Each of the 17 crystals of space group P-6m2 in the table has been treated with PBEsol in GPAW, and the mean nearest-neighbour distance, elastic constant C11 and elastic constant C33 given there are the results of these calculations.

```
crystal       mean nearest-neighbour distance (Å)  C11 (GPa)  C33 (GPa)
LuY2ScO6                                     2.13      261.7        221
Ag3Pd                                        2.81      211.1        223
Al2NiCu                                      2.48      199.8        288
SrCaO2                                       2.45      171.8        270
LaScO3                                       2.21      157.3        345
BaCaO2                                       2.52      142.9        234
SiSn                                         2.48      120.2        140
CaLiAs                                       2.70      105.1        100
Y4As2Se3                                     2.80      102.7        117
MgCuSe2                                      2.51       84.9        140
Pb3Te2Se                                     3.15       61.9         84
CaLiGa                                       2.92       60.8         35
CsSr2AsCl2                                   3.17       45.6         52
Na6BiSb                                      3.12       41.1         46
CsSn2AsBr2                                   3.14       37.3         64
CsBa2AsBr2                                   3.38       36.6         42
CsRbMg2I3Br3                                 2.99       21.9         33
```

- Within this set, LuY2ScO6 shows the highest elastic constant C11 and CsRbMg2I3Br3 the lowest.
- A higher elastic constant C33 generally goes along with a higher elastic constant C11 in this table.
- The tendency is not without exceptions. Thus LaScO3 has a higher elastic constant C33 than LuY2ScO6 (345 GPa against 221 GPa), yet its elastic constant C11 is lower: 157.3 GPa compared with 261.7 GPa.
- Another departure concerns CsSn2AsBr2, whose elastic constant C33 of 64 GPa is higher than the 35 GPa of CaLiGa. Even so, the elastic constant C11 of CsSn2AsBr2 (37.3 GPa) is lower than that of CaLiGa (60.8 GPa).
- Of the crystals listed, 4 contain caesium. Their mean elastic constant C11 is 35.4 GPa, against 132.4 GPa for the remainder.

Not all of these crystals need exist outside of calculation. Results of this kind leave open whether they can be made.